Crystals of space group I-4: band gaps

Below are band gaps for 16 crystals of space group I-4. These are calculated values, obtained with HSE06@PBE in GPAW 26.7.0. The crystal structures were relaxed beforehand with LDA. Mean atomic masses are given from the formula and are not calculation results.

| crystal | mean atomic mass (u) | band gap (eV) |
|---|---|---|
| ZnIn2Te4 | 115 | 1.658 |
| MgZnCdHgTe4 | 114 | 1.666 |
| Ga5As4P | 68 | 1.772 |
| YInAg2Te4 | 116 | 1.920 |
| MgZnCd2Te4 | 103 | 2.144 |
| Zr5SiN8 | 43 | 2.546 |
| Hf5SiN8 | 74 | 2.696 |
| Ge5SnN8 | 42 | 2.943 |
| HfGe5N8 | 47 | 2.965 |
| Ga2CdS4 | 54 | 3.394 |
| ZnAlInS4 | 48 | 3.402 |
| Mg2SiSnN4 | 31 | 3.541 |
| SiGe5N8 | 36 | 3.963 |
| ZnAlBS4 | 33 | 3.971 |
| ZnAlGaS4 | 41 | 4.053 |
| ZrSi5N8 | 25 | 4.803 |

In most cases, the crystal with the larger band gap has the lower mean atomic mass. Compare Ga2CdS4 with Zr5SiN8. The band gap is 3.394 eV for Ga2CdS4 and 2.546 eV for Zr5SiN8. The mean atomic mass is 54 u for Ga2CdS4 and 43 u for Zr5SiN8, so Ga2CdS4 has the higher mean atomic mass despite its larger band gap. ZnAlInS4 and Ge5SnN8 also break the trend. The band gap is larger for ZnAlInS4: 3.402 eV against 2.943 eV. The mean atomic mass of ZnAlInS4 is nevertheless higher than that of Ge5SnN8, at 48 u against 42 u. Of all crystals listed, ZrSi5N8 has the largest band gap (4.803 eV) and ZnIn2Te4 the smallest (1.658 eV).